Calculated surface energy and work function of films with (100) faces

We calculated the surface energy and work function of 17 films with (100) faces with PBE, using SIESTA 5.4.2, and list them in the following table.

| crystal | crystal structure | film | surface energy (J/m²) | work function (eV) |
|---|---|---|---|---|
| RuCS(100) | Pmn2_1 | 4.3 Å | 1.0 | 4.4 |
| TaW(100) | Cmmm | 9.7 Å | 3.7 | 3.4 |
| TiTaSi2(100) | Immm | 8.9 Å | 2.1 | 3.8 |
| VWN2(100) | Imm2 | 8.5 Å | 2.7 | 4.2 |
| CoNiSi4(100) | C2/m | 12.3 Å | 1.4 | 4.8 |
| BaAl4(100) | I4/mmm | 13.7 Å | 0.8 | 3.0 |
| NiGe(100) | Pnma | 13.3 Å | 1.9 | 4.4 |
| TaRuN(100) | P4/nmm | 6.0 Å | 2.7 | 3.9 |
| Al2NiPt(100) | Pmn2_1 | 6.2 Å | 1.7 | 4.5 |
| Ni2Si(100) | Pnma | 10.0 Å | 2.0 | 4.5 |
| ZrHf3N4(100) | Imm2 | 6.3 Å | 2.6 | 3.3 |
| SrZnPdSi2(100) | I-4m2 | 8.5 Å | 1.1 | 3.4 |
| HfNbO4(100) | Pmmn | 3.6 Å | 0.8 | 3.3 |
| TiAl3(100) | I4/mmm | 9.7 Å | 1.8 | 4.1 |
| NbWO4(100) | Cmmm | 14.1 Å | 1.3 | 4.6 |
| TiWO4(100) | I-4m2 | 7.9 Å | 0.8 | 3.8 |
| Al2Pt(100) | I4/mcm | 9.1 Å | 1.5 | 4.1 |

Compared across the table, work function and surface energy follow no evident pattern. Averaged over the 4 crystals that contain nickel, the work function is 4.5 eV, against 3.8 eV for the rest. Values of work function range from 3.0 eV for BaAl4(100) to 4.8 eV for CoNiSi4(100).